Computed volume per atom and density of crystals of two elements

For 12 crystals of two elements we computed the volume per atom and density at the BLYP level in VASP. The results are given in the following table. The mean atomic mass column is derived from the formula alone and is not part of the computed results.

```
crystal  structure  mean atomic mass (u)  volume per atom (Å³)  density (g/cm³)
TlBi2       P6/mmm                 207.4                  35.8              9.6
CdSe      wurtzite                  95.7                  31.8              5.0
PbS        WC type                 119.6                  29.4              6.8
CdS       wurtzite                  72.2                  27.7              4.3
TiAs        P4/mmm                  61.4                  20.3              5.0
NiTe     NiAs type                  93.1                  20.2              7.7
ZrB         P4/mmm                  51.0                  18.2              4.7
CdO       wurtzite                  64.2                  17.7              6.0
TiSi2         Immm                  34.7                  15.1              3.8
TiSi2         Fddd                  34.7                  15.0              3.8
TiO        WC type                  31.9                  10.1              5.2
MgO2          Pa-3                  18.8                   9.9              3.1
```

Crystals with a higher mean atomic mass tend to have a higher density as well, though not in every case. For CdS against TiO it works the other way: the higher mean atomic mass belongs to CdS (72.2 u against 31.9 u), but the density of CdS is lower (4.3 g/cm³ against 5.2 g/cm³). The lower density of CdS comes from the space its atoms take up. Its volume per atom is 27.7 Å³, against 10.1 Å³ for TiO, which more than offsets the heavier atoms. Likewise, CdSe has a higher mean atomic mass than CdO (95.7 u vs. 64.2 u) but a density that is lower (5.0 g/cm³ vs. 6.0 g/cm³). Although the atoms in CdSe are heavier than those in CdO, CdSe is less dense, because each atom occupies more volume: 31.8 Å³ compared with 17.7 Å³. We can follow one group of the periodic table in the series CdO 6.0 g/cm³, CdS 4.3 g/cm³, CdSe 5.0 g/cm³. The density shows no steady trend along it.